We worked through 9 films with (11-20) faces that contain arsenic in GPAW, computing the electron affinity, ionisation energy and minimum direct gap of each with PBEsol+D3(BJ), and the results went into the table below. All the crystal structures had been relaxed beforehand with PBEsol, and those were the structures the calculations used.

| crystal | crystal structure | film | electron affinity (eV) | ionisation energy (eV) | minimum direct gap (eV) |
|---|---|---|---|---|---|
| Ga2AsN(11-20) | P3m1 | 5.4 Å | 4.5 | 5.05 | 1.0 |
| AlGaSbAs(11-20) | R3m | 10.5 Å | 4.4 | 4.86 | 0.6 |
| AlInAs2(11-20) | R3m | 10.4 Å | 4.3 | 5.14 | 1.1 |
| Ga4Sb2AsN(11-20) | – | 8 Å, N at the surface | 4.2 | 4.57 | 0.3 |
| In20As3P15N2(11-20) | – | 10 Å, N at the surface | 4.2 | 5.05 | 0.8 |
| MgSiAs2(11-20) | P3m1 | 4.0 Å | 4.1 | 5.47 | 1.5 |
| Ga4Sb2AsP(11-20) | – | 8 Å, P at the surface | 3.9 | 4.75 | 1.0 |
| Ga2SbAs(11-20) | – | 8 Å, As at the surface | 3.9 | 4.66 | 1.0 |
| AlAs(11-20) | wurtzite | 10.0 Å | 3.8 | 5.36 | 1.7 |

Looking down the minimum direct gap column, AlAs(11-20) came out on top with 1.7 eV, while Ga4Sb2AsN(11-20) was at the other end with 0.3 eV. On the whole, ionisation energy and minimum direct gap moved together here. Where the ionisation energy was higher, the minimum direct gap was mostly larger. AlGaSbAs(11-20) and Ga2SbAs(11-20) were among the cases that broke the trend. With 4.86 eV, AlGaSbAs(11-20) had an ionisation energy that was higher than the 4.66 eV of Ga2SbAs(11-20), and still its minimum direct gap of 0.6 eV was smaller than the 1.0 eV of Ga2SbAs(11-20). In20As3P15N2(11-20) and Ga4Sb2AsP(11-20) broke the pattern too: In20As3P15N2(11-20) had the higher ionisation energy, 5.05 eV against 4.75 eV, yet its minimum direct gap was smaller, 0.8 eV against 1.0 eV. Among the 4 crystals that contain antimony, the average minimum direct gap was 0.7 eV, against 1.2 eV among all the others.